Below are the distance to the site's neighbours, change in volume per atom, density of states near the Fermi level and maximum atomic spin moment of 6 point defects in crystals that contain platinum. We calculated them with PBEsol, using VASP.

| crystal | crystal structure | defect | mean distance to neighbours (Å) | change in volume (%) | DOS within 0.4 eV of the Fermi level (states/eV per atom) | max. spin moment of an atom (μB) |
|---|---|---|---|---|---|---|
| Co2NiPt | P3m1 | 25% Fe | 2.5809 | -2.738 | 1.0 | 2.7 |
| MnPt3 | Cu3Au type | Al-doped, cell of 32 atoms | 2.7363 | -0.040 | 0.8 | 3.7 |
| NiPt | P4/mmm | Au-doped, cell of 32 atoms | 2.6566 | 0.402 | 1.4 | 0.7 |
| Co3Ni4Pt | P4/mmm | 12.5% Cu | 2.5491 | 0.570 | 1.2 | 1.7 |
| Cu2AgPt | Pmm2 | 12.5% Mn | 2.6764 | 0.907 | 0.4 | 3.6 |
| Fe3Pt | Cu3Au type | 12.5% Pb | 2.6679 | 1.476 | 1.2 | 2.6 |

- The maximum atomic spin moment ranges from 0.7 μB for Au-doped NiPt to 3.7 μB for Al-doped MnPt3.
- Here maximum atomic spin moment and density of states near the Fermi level mostly move in opposite directions. A larger maximum atomic spin moment usually comes with a lower density of states near the Fermi level.
- Al-doped MnPt3 is an exception. Its maximum atomic spin moment is larger than that of Cu2AgPt with 12.5% Mn (3.7 μB against 3.6 μB). Yet its density of states near the Fermi level is higher: 0.8 states/eV per atom against 0.4 states/eV per atom.
- For the 3 crystals that contain nickel, the maximum atomic spin moment averages 1.7 μB. For all the others it averages 3.3 μB.